# Computed density of states near the Fermi level, net spin moment per atom and degree of spin polarisation near the Fermi level in crystals of space group P-6m2 that contain nickel

Calculations with r2SCAN in GPAW 26.7.0 give the density of states near the Fermi level, net spin moment per atom and degree of spin polarisation near the Fermi level of the 6 crystals of space group P-6m2 that contain nickel listed here. The mean atomic mass requires no calculation beyond the formula, so it is not a computed result.

<table>
<tr><th>crystal</th><th>DOS within 0.2 eV of the Fermi level (states/eV per atom)</th><th>net moment per atom (μB)</th><th>degree of spin polarisation (%)</th><th>mean atomic mass (u)</th></tr>
<tr><td>NiCu9</td><td>0.4</td><td>0.028</td><td>11.5</td><td>63</td></tr>
<tr><td>NiAg9</td><td>0.4</td><td>0.051</td><td>26.5</td><td>103</td></tr>
<tr><td>Co6NiPt</td><td>0.6</td><td>1.507</td><td>53.1</td><td>76</td></tr>
<tr><td>Co6NiIr</td><td>0.8</td><td>1.540</td><td>57.6</td><td>76</td></tr>
<tr><td>MnNi3</td><td>0.9</td><td>1.493</td><td>65.6</td><td>58</td></tr>
<tr><td>Fe9Ni</td><td>1.0</td><td>2.515</td><td>74.3</td><td>56</td></tr>
</table>

The degree of spin polarisation near the Fermi level ranges from 11.5 % for NiCu9 to 74.3 % for Fe9Ni. There is a tendency for a higher density of states near the Fermi level to go with a higher degree of spin polarisation near the Fermi level.